Listed here are 10 crystals of space group P6_3/mmc that contain tin, each with its density, maximum zone-centre phonon frequency without LO shift and volume per atom as calculated in UPET at the PET-MAD-S 1.6 level.

| crystal | density (g/cm³) | max. phonon at Γ, no LO shift (cm⁻¹) | volume per atom (Å³) |
|---|---|---|---|
| Hf2SnC | 11.674 | 570.41 | 17.3 |
| CuAu2Sn3 | 10.484 | 205.35 | 21.5 |
| Nb2SnC | 8.226 | 551.18 | 16.0 |
| Zr2SnC | 7.159 | 541.52 | 18.2 |
| TaSnS2 | 7.155 | 385.08 | 21.1 |
| Sn2SN2 | 6.625 | 602.30 | 14.9 |
| Ti2SnC | 6.279 | 567.16 | 15.0 |
| MgSn3 | 6.203 | 149.56 | 25.5 |
| Sn | 5.541 | 182.80 | 35.6 |
| Li2MgSn | 3.015 | 361.37 | 21.6 |

Looking at the volume per atom, the values span from 14.9 Å³ for Sn2SN2 to 35.6 Å³ for Sn. As a rule of thumb for this table, a larger volume per atom goes along with a lower maximum zone-centre phonon frequency without LO shift, though not in every case.

One exception to this is Hf2SnC, which has a larger volume per atom than Nb2SnC (17.3 Å³ against 16.0 Å³), yet its maximum zone-centre phonon frequency without LO shift of 570.41 cm⁻¹ is higher than the 551.18 cm⁻¹ of Nb2SnC. Splitting the table helps here: the 4 crystals that contain carbon reach a mean volume per atom of 16.6 Å³, and the remaining ones 23.4 Å³.